**Distance to the site's neighbours and density of states near the Fermi level of point defects in crystals that contain antimony**

The table lists the distance to the site's neighbours and density of states near the Fermi level of 14 point defects in crystals that contain antimony, calculated with PBEsol in GPAW.

```
crystal     crystal structure                                           defect  mean distance to neighbours (Å)  DOS within 0.4 eV of the Fermi level (states/eV per atom)
Cu3SbS4                 I-42m                                            25% N                             1.96                                                       0.49
MnNiSb           half-Heusler                                           25% Ge                             2.43                                                       0.31
FeOsSb3As                  Pm                                          16.7% P                             2.63                                                       0.43
Ga3Sb2As                 P3m1                       Mg-doped, cell of 24 atoms                             2.64                                                       0.15
SrCu2Sb2               P4/nmm                                           25% Bi                             2.70                                                       0.30
WMoSb2P2                   Cm                                           25% Te                             2.71                                                       0.38
Ga2SbAs                   R3m                       Te-doped, cell of 28 atoms                             2.71                                                       0.13
GaBSb2                    R3m                                           25% Sn                             2.73                                                       0.26
Zr2CuSb3                P-4m2                                         16.7% Si                             2.74                                                       0.55
AuSb2                    Pa-3                                         12.5% Sn                             2.79                                                       0.40
TiSb2                  I4/mcm                       As-doped, cell of 24 atoms                             2.80                                                       0.40
In3Sb2As                 P3m1                       Pb-doped, cell of 24 atoms                             2.87                                                       0.13
SrHfZn4Sb4               P2/m                                           25% In                             3.01                                                       0.39
InSb                    I-4m2  25% Sn, −0.8% biaxial strain in the (001) plane                             3.05                                                       0.41
```

Across these crystals, distance to the site's neighbours and density of states near the Fermi level do not follow each other in any clear way. GaBSb2 with 25% Sn (2.73 Å) and Zr2CuSb3 with 16.7% Si (2.74 Å) hardly differ in distance to the site's neighbours, but their density of states near the Fermi level is 0.26 states/eV per atom and 0.55 states/eV per atom.